Maximum gap near the Fermi level and maximum atomic spin moment across a set of point defects in crystals that contain silicon

For 14 point defects in crystals that contain silicon, the maximum gap near the Fermi level and maximum atomic spin moment were calculated with AM05 using VASP, and the results are collected in the following table. The crystal structures used here had been relaxed beforehand with r2SCAN.

| crystal | crystal structure | defect | max. gap near the Fermi level (eV) | max. spin moment of an atom (μB) |
|---|---|---|---|---|
| ZrSiO4 | I4_1/amd | Ta-doped, cell of 48 atoms | 4.101 | 0.69 |
| Al2SiGeO7 | Cm | Sb-doped, cell of 44 atoms | 1.766 | 0.21 |
| SiGe3Sn2N8 | R3m | Sn vacancy (6-fold site), cell of 27 atoms | 0.709 | 0.42 |
| Ca2SiO4 | I4/mmm | Sb-doped, cell of 35 atoms | 2.745 | 0.29 |
| In2Si2O7 | C2/m | Pb-doped, cell of 33 atoms | 2.110 | 0.25 |
| Si3SnO8 | Immm | Bi-doped, cell of 48 atoms | 1.729 | 0.24 |
| Mg2SiGeN4 | P2_1 | Bi-doped, cell of 32 atoms | 1.318 | 0.42 |
| Mg2SiO4 | P-3m1 | Sb-doped, cell of 42 atoms | 2.373 | 0.22 |
| CdSiSnO5 | C2/c | Al-doped, cell of 32 atoms | 2.308 | 0.17 |
| SiN2 | Pa-3 | W-doped, cell of 48 atoms | 2.301 | 1.46 |
| Si3N4 | I-43d | C-doped, cell of 28 atoms | 2.493 | 0.34 |
| CdAg2SiS4 | Pmn2_1 | Sb-doped, cell of 32 atoms | 0.723 | 0.15 |
| Sc2SiGeO7 | Cm | 14.3% N | 2.700 | 0.53 |
| MgZnSiO4 | Imma | Zn vacancy, cell of 27 atoms | 3.090 | 0.20 |

The two ends of the range in maximum gap near the Fermi level are marked by Ta-doped ZrSiO4, with 4.101 eV, and by the Sn vacancy in SiGe3Sn2N8, with 0.709 eV. No clear relation between the maximum gap near the Fermi level and the maximum atomic spin moment is apparent in this table.